# Crystals of space group P4_2/mnm compared by mean nearest-neighbour distance, elastic constant C44, Debye temperature and bulk modulus

Unnamed-code calculations with r2SCAN give the mean nearest-neighbour distance, elastic constant C44, Debye temperature and bulk modulus of the 8 crystals of space group P4_2/mnm listed here.

```
crystal  mean nearest-neighbour distance (Å)  C44 (GPa)  elastic Debye temperature (K)  bulk modulus (GPa)
SiO2                                   1.760     256.98                         1208.7              310.39
Al2MoO6                                1.888     143.95                          834.7              233.83
TiO2                                   1.948     128.11                          807.0              234.97
GeO2                                   1.877     158.30                          768.1              251.48
Ga2MoO6                                1.922     102.04                          639.1              220.16
SnO2                                   2.059      99.47                          546.1              207.27
In2MoO6                                1.966      68.33                          496.6              189.78
ZnO                                    1.939      33.15                          364.6              137.78
```

The mean nearest-neighbour distance ranges from 1.760 Å for SiO2 to 2.059 Å for SnO2. Mean nearest-neighbour distance and elastic constant C44 tend to move in opposite directions across the table. SnO2 and ZnO run against this trend. The mean nearest-neighbour distance of SnO2 is larger (2.059 Å against 1.939 Å), but its elastic constant C44 is higher (99.47 GPa against 33.15 GPa).